Data on mean nearest-neighbour distance, work function and surface energy for films that contain hafnium

Using GPAW with PBEsol, we calculated the mean nearest-neighbour distance, work function and surface energy of 7 films that contain hafnium, and the results are collected in the table.

| crystal | crystal structure | film | mean nearest-neighbour distance (Å) | work function (eV) | surface energy (J/m²) |
|---|---|---|---|---|---|
| ZrHfAu4(100) | C2/m | 4.4 Å | 2.870 | 5.1 | 1.6 |
| HfMoSi(001) | Pnma | 8.1 Å | 2.564 | 4.4 | 2.7 |
| Hf2S(10-10) | P6_3/mmc | 8.7 Å | 2.549 | 4.0 | 2.3 |
| HfSi2(100) | Fddd | 5.0 Å | 2.508 | 3.7 | 2.1 |
| HfNi2Si2(100) | I4/mmm | 5.6 Å | 2.326 | 4.7 | 2.5 |
| ZrHfC2(10-10) | R-3m | 4.7 Å | 2.153 | 3.9 | 4.2 |
| HfTiN2(110) | P4/mmm | 8.8 Å | 2.108 | 2.4 | 1.6 |

Sorted by mean nearest-neighbour distance, the crystals fall in no recognizable order of surface energy.